# Results for crystals of space group P4/mmm: degree of spin polarisation near the Fermi level and mean nearest-neighbour distance

Below are the degree of spin polarisation near the Fermi level and mean nearest-neighbour distance of 7 crystals of space group P4/mmm. They were calculated, not measured. The method was vdW-DF-C09, and the program was SIESTA.

| crystal | degree of spin polarisation (%) | mean nearest-neighbour distance (Å) |
|---|---|---|
| CoPt | 62 | 2.628 |
| CaFeCO2 | 8 | 2.022 |
| Fe2CoRh | 66 | 2.472 |
| Ba2RuPbO6 | 26 | 2.203 |
| BaFeCO2 | 4 | 2.111 |
| Fe3Co | 7 | 2.434 |
| SrFeCO2 | 4 | 2.060 |

The largest mean nearest-neighbour distance in the table belongs to CoPt, with 2.628 Å. The smallest belongs to CaFeCO2, with 2.022 Å. The degree of spin polarisation near the Fermi level and the mean nearest-neighbour distance tend to rise together. This holds for most, though not necessarily all, entries. CaFeCO2 does not fit this pattern when set beside BaFeCO2. Its degree of spin polarisation near the Fermi level is higher, 8 % against 4 %. Its mean nearest-neighbour distance is smaller, 2.022 Å against 2.111 Å. Down the group, the mean nearest-neighbour distance rises steadily: CaFeCO2 2.022 Å, SrFeCO2 2.060 Å, BaFeCO2 2.111 Å.

The results do not establish that all of these crystals can be made. Several may exist only on paper.